## Calculated density and band gap of crystals of space group P-4m2

These are my PBE results from VASP for 9 crystals of space group P-4m2, listing the density and band gap of each.

| crystal | density (g/cm³) | band gap (eV) |
|---|---|---|
| ZrSi3O8 | 2.07 | 4.66 |
| Be4Se3 | 3.90 | 0.52 |
| SiGe3 | 4.47 | 0.16 |
| GaAlN2 | 4.63 | 2.65 |
| Sc2Ga4S | 4.98 | 0.00 |
| Be3Te4 | 5.08 | 0.00 |
| MgSn2N2 | 5.27 | 0.00 |
| CdHgS2 | 5.93 | 0.22 |
| Zr2BeMo3 | 7.58 | 0.00 |

The density and the band gap run against each other fairly well: a higher density mostly means a smaller band gap, with some exceptions. It doesn't hold for every pair. For CdHgS2 I get a density of 5.93 g/cm³ and a band gap of 0.22 eV, for Sc2Ga4S a density of 4.98 g/cm³ and a band gap of 0.00 eV, so CdHgS2 has the higher density but its band gap is larger.